Calculated volume per atom and lattice parameter c of crystals of space group I-42d that contain sulfur

This table collects calculated volume per atom and lattice parameter c for 9 crystals of space group I-42d that contain sulfur, obtained with PBE in CP2K 2026.2.

| crystal | volume per atom (Å³) | c (Å) |
|---|---|---|
| InAgS2 | 25.53 | 11.51 |
| MnCdS2 | 23.56 | 11.40 |
| SiS2 | 22.75 | 8.77 |
| AgGaS2 | 22.26 | 10.63 |
| CuInS2 | 22.04 | 11.26 |
| AlCuS2 | 18.84 | 10.54 |
| AgBS2 | 16.43 | 8.68 |
| LiBS2 | 14.97 | 8.25 |
| CuBS2 | 14.36 | 9.10 |

Of all entries, InAgS2 has the largest volume per atom, 25.53 Å³, and CuBS2 the smallest, 14.36 Å³. Where the volume per atom is larger, the lattice parameter c is usually larger too.

The tendency does not hold for SiS2 and CuInS2. With 22.75 Å³ against 22.04 Å³, SiS2 leads in volume per atom, while its lattice parameter c of 8.77 Å is smaller than the 11.26 Å of CuInS2. A mean volume per atom of 15.25 Å³ holds for the 3 crystals that contain boron, and a mean of 22.50 Å³ for all others.